## Minimum optical phonon frequency, maximum zone-centre phonon frequency without LO shift, density and mean nearest-neighbour distance of crystals of space group P-3m1

The table listed the minimum optical phonon frequency, maximum zone-centre phonon frequency without LO shift, density and mean nearest-neighbour distance of 14 crystals of space group P-3m1, calculated with PET-OMat-S+D3(BJ) in UPET.

| crystal | min. optical phonon at Γ (cm⁻¹) | max. phonon at Γ, no LO shift (cm⁻¹) | density (g/cm³) | mean nearest-neighbour distance (Å) |
|---|---|---|---|---|
| Hf2CN4 | 116 | 2102 | 8.3 | 1.716 |
| CeAg2As2 | 79 | 188 | 7.9 | 2.699 |
| AlIn2N3 | 112 | 604 | 7.4 | 2.204 |
| ZrPt3S8 | −110 | 347 | 6.7 | 2.412 |
| Zr3HfSe8 | 66 | 255 | 6.2 | 2.676 |
| Zr2SN2 | 158 | 590 | 5.6 | 2.260 |
| GaInTe2 | 19 | 240 | 5.6 | 2.701 |
| PtSn2S6 | 29 | 360 | 5.6 | 2.518 |
| Ga2TeSe | 19 | 286 | 5.3 | 2.516 |
| MgB2I8 | −39 | 532 | 4.1 | 2.306 |
| CaMg2As2 | 113 | 285 | 3.5 | 2.711 |
| MgB2Br8 | −50 | 630 | 3.4 | 2.078 |
| MgMn2O8 | −61 | 1013 | 2.8 | 1.644 |
| MgB2Cl8 | −68 | 756 | 2.0 | 1.907 |

Hf2CN4 showed the highest maximum zone-centre phonon frequency without LO shift in the table (2102 cm⁻¹), while the lowest maximum zone-centre phonon frequency without LO shift, 188 cm⁻¹, was found for CeAg2As2. The table showed a tendency for crystals of larger mean nearest-neighbour distance to have a lower maximum zone-centre phonon frequency without LO shift.

An exception was CaMg2As2: its mean nearest-neighbour distance of 2.711 Å was larger than the 2.699 Å of CeAg2As2, yet its maximum zone-centre phonon frequency without LO shift, 285 cm⁻¹, was higher than that of CeAg2As2, 188 cm⁻¹. Taken separately, the 3 crystals that contain nitrogen averaged 1099 cm⁻¹ in maximum zone-centre phonon frequency without LO shift, while the others averaged 445 cm⁻¹.

In the table of phonon frequencies, negative values stood for imaginary frequencies, which showed that the structure was not stable in this form.